**Calculated product of resistivity and mean free path and basal-plane Drude plasma energy of crystals of space group R3m**

For 10 crystals of space group R3m, we calculated product of resistivity and mean free path and basal-plane Drude plasma energy with PBE, using VASP. The results are given in the following table. Note on the table: the mean atomic mass follows from the formula and is not an output of the calculations.

```
crystal,resistivity × mean free path (×10⁻¹⁶ Ω m²),basal-plane Drude plasma energy (eV),mean atomic mass (u)
AlCu3Ag,9.7,7.14,65
Al2Cu2Pt,10.0,6.59,75
Al3CoAg,9.8,6.17,50
ZrWMoC2,9.5,4.77,79
HfWMoC2,9.4,4.68,96
TiMoGe,10.3,4.48,72
In2SbN,23.3,4.08,91
HfVMoC2,17.4,3.80,70
TiAl2Co,11.2,3.77,40
TiWMoC2,10.7,3.58,70
```

When the crystals are compared pairwise, the one with the larger product of resistivity and mean free path mostly has the lower basal-plane Drude plasma energy. An exception is found in Al2Cu2Pt and HfWMoC2. The product of resistivity and mean free path is 10.0 ×10⁻¹⁶ Ω m² for Al2Cu2Pt and 9.4 ×10⁻¹⁶ Ω m² for HfWMoC2, so Al2Cu2Pt has the larger product of resistivity and mean free path, while its basal-plane Drude plasma energy, 6.59 eV, is higher than that of HfWMoC2, 4.68 eV. If the table is split into the 4 crystals that contain aluminium and the remainder, the mean basal-plane Drude plasma energy is 5.92 eV in the first group and 4.23 eV in the second. The series TiWMoC2 3.58 eV, ZrWMoC2 4.77 eV, HfWMoC2 4.68 eV replaces one element by the next one down the same group, and the basal-plane Drude plasma energy does not change in a single direction. At the upper end of the basal-plane Drude plasma energy column stands AlCu3Ag with 7.14 eV. At the lower end stands TiWMoC2 with 3.58 eV.